Listing of outward shift of the neighbours, maximum shift of a host atom and density of states near the Fermi level for nitrogen vacancies in crystals that contain nitrogen

The outward shift of the neighbours, maximum shift of a host atom and density of states near the Fermi level of 18 nitrogen vacancies in crystals that contain nitrogen follow, all computed in the unnamed code with PBE.

| crystal | crystal structure | defect | mean outward shift of neighbours (Å) | max. shift of a host atom (Å) | DOS within 0.4 eV of the Fermi level (states/eV per atom) |
|---|---|---|---|---|---|
| Hf5N5O2 | C2/m | N vacancy (site 3 of 3), cell of 35 atoms | 0.07 | 0.170 | 0.12 |
| NbN | WC type | N vacancy, cell of 53 atoms | 0.02 | 0.018 | 0.20 |
| Zr4HfC2N3 | Cm | N vacancy (site 3 of 3), cell of 29 atoms | 0.07 | 0.081 | 0.26 |
| AlIn5Sb4N2 | Pm | N vacancy (site 1 of 2), cell of 23 atoms | -0.12 | 0.605 | 0.28 |
| Hf2TiCN2 | I4/mmm | N vacancy, cell of 29 atoms | 0.05 | 0.080 | 0.29 |
| Zr2Hf3N5 | R-3m | N vacancy (next to 6 Zr), cell of 29 atoms | 0.06 | 0.063 | 0.32 |
| HfN | I4/mmm | N vacancy, +0.75% biaxial strain in the (001) plane, cell of 31 atoms | -0.01 | 0.033 | 0.33 |
| ZrHf5TiN7 | R3m | N vacancy (site 7 of 7), cell of 41 atoms | 0.08 | 0.134 | 0.34 |
| AlW3Mo2N6 | Cm | N vacancy (next to 1 Al, 1 Mo and 4 W), cell of 35 atoms | -0.02 | 0.052 | 0.34 |
| Zr3Hf2N5 | R-3m | N vacancy (next to 6 Hf), cell of 29 atoms | 0.04 | 0.053 | 0.34 |
| TiNb3N4 | P-6m2 | N vacancy (next to 3 Nb and 3 Ti), cell of 31 atoms | 0.05 | 0.071 | 0.35 |
| HfWCN | P3m1 | N vacancy, cell of 35 atoms | 0.03 | 0.030 | 0.41 |
| ZrTi3N4 | Cmmm | N vacancy (next to 4 Ti and 2 Zr), cell of 31 atoms | 0.07 | 0.099 | 0.42 |
| Ti5SnN6 | C2/m | N vacancy (next to 2 Sn and 4 Ti), cell of 23 atoms | -0.03 | 0.186 | 0.47 |
| Ta2CN | P3m1 | N vacancy, cell of 35 atoms | -0.10 | 0.297 | 0.48 |
| WMoN2 | Pmm2 | N vacancy (next to 2 Mo and 4 W), cell of 31 atoms | -0.03 | 0.057 | 0.48 |
| WN | WC type | N vacancy, cell of 35 atoms | -0.03 | 0.068 | 0.48 |
| Ti2N | P4_2/mnm | N vacancy, cell of 23 atoms | 0.03 | 0.064 | 0.64 |

At the top in maximum shift of a host atom stands the N vacancy in AlIn5Sb4N2 with 0.605 Å, at the bottom the N vacancy in NbN with 0.018 Å. In this set, maximum shifts of a host atom do not follow densities of states near the Fermi level in any clear way.